Using GPAW 26.7.0 with LDA, the minimum direct gaps were calculated for 16 crystals that contain gallium. The table below shows what came out. Before these calculations, the crystal structures had been relaxed with PBE. Unlike the other columns, the mean atomic mass needs no calculation of this kind. We can work it out from the formula alone.

```
crystal      structure  mean atomic mass (u)  minimum direct gap (eV)
GaCuO2        P6_3/mmc                    41                    1.387
Sc3GaN4           Pmm2                    33                    1.233
ScAlGa2N4           Pm                    33                    2.698
ZnGa4CdO8        F-43m                    42                    1.761
YAlGa2N4            Pm                    39                    2.013
Ga6AsP5           Pmm2                    54                    1.097
Al2GaInN4         Pmm2                    37                    1.185
AlGa2InP4           Pm                    51                    1.104
YGa6InN8         P-42m                    46                    1.310
GaInN2          Pmc2_1                    53                    0.447
Al2GaBN4            Cm                    24                    2.942
Al3Ga3AsP5          P1                    43                    1.503
Sc3GaO6             R3                    30                    4.198
Al3Ga2As2P3       Imm2                    46                    1.513
Ga3InN4          P-6m2                    48                    0.730
AlGa5N6           P3m1                    38                    2.102
```

The crystal with the largest minimum direct gap is Sc3GaO6 (4.198 eV), and the one with the smallest minimum direct gap is GaInN2 (0.447 eV). As a rule, crystals with a larger minimum direct gap have a lower mean atomic mass, though the rule does not hold in every case.

ZnGa4CdO8 does not follow this pattern. Its minimum direct gap of 1.761 eV is larger than the 1.233 eV of Sc3GaN4, yet its mean atomic mass, 42 u, is higher than that of Sc3GaN4 (33 u). Let us look at one more case that does not follow the pattern. For Al3Ga2As2P3 the minimum direct gap is 1.513 eV and for Al2GaInN4 it is 1.185 eV, so Al3Ga2As2P3 has the larger minimum direct gap. Even so, its mean atomic mass of 46 u is higher than the value of 37 u for Al2GaInN4.